The table below lists the formation energy and maximum zone-centre phonon frequency without LO shift of 18 crystals that contain zirconium. All values were calculated with r2SCAN in the unnamed plane-wave code. Calculations of this kind do not show whether all of these crystals can be made. Some of them exist only on paper.

| crystal | structure | formation energy (eV/atom) | max. phonon at Γ, no LO shift (cm⁻¹) |
|---|---|---|---|
| MgZrTlAg | F-43m | −0.062 | 204.98 |
| Zr2HfC2N | P3m1 | −1.423 | 639.72 |
| ZrTi2Pb3O9 | Cm | −2.597 | 807.92 |
| Sr2ZrHfO6 | Fm-3m | −3.581 | 867.26 |
| Sr2ZrHfO6 | I4/m | −3.617 | 819.06 |
| ZrNb3N4 | P-6m2 | −1.438 | 649.02 |
| Ba2ZrSnO6 | P4/mmm | −3.041 | 710.96 |
| ZrTiO4 | P2/c | −3.490 | 813.92 |
| Sr2ZrTiO6 | Amm2 | −3.487 | 775.12 |
| ZrHfN | Cmmm | −1.368 | 554.24 |
| ZrTiCo2Sb2 | P-4m2 | −0.707 | 265.47 |
| ZrIn3N4 | Pm-3m | −0.282 | 472.89 |
| BaZrO3 | cubic perovskite | −3.599 | 495.13 |
| ZrW3C4 | R-3m | −0.125 | 674.01 |
| Zr2MoC2N | P3m1 | −0.904 | 608.56 |
| MgZrF6 | R-3 | −3.971 | 655.20 |
| ZrVO4 | Pc | −3.150 | 750.26 |
| ZrHf3Se8 | P2/m | −1.422 | 260.91 |

Crystals with a higher formation energy tend to have a lower maximum zone-centre phonon frequency without LO shift. ZrTi2Pb3O9 and BaZrO3 form an exception. The formation energy of ZrTi2Pb3O9 (−2.597 eV/atom) is higher than that of BaZrO3 (−3.599 eV/atom). Even so, the maximum zone-centre phonon frequency without LO shift of ZrTi2Pb3O9 (807.92 cm⁻¹) is higher than that of BaZrO3 (495.13 cm⁻¹). The 8 crystals that contain oxygen have a mean formation energy of −3.320 eV/atom. The others average −1.170 eV/atom.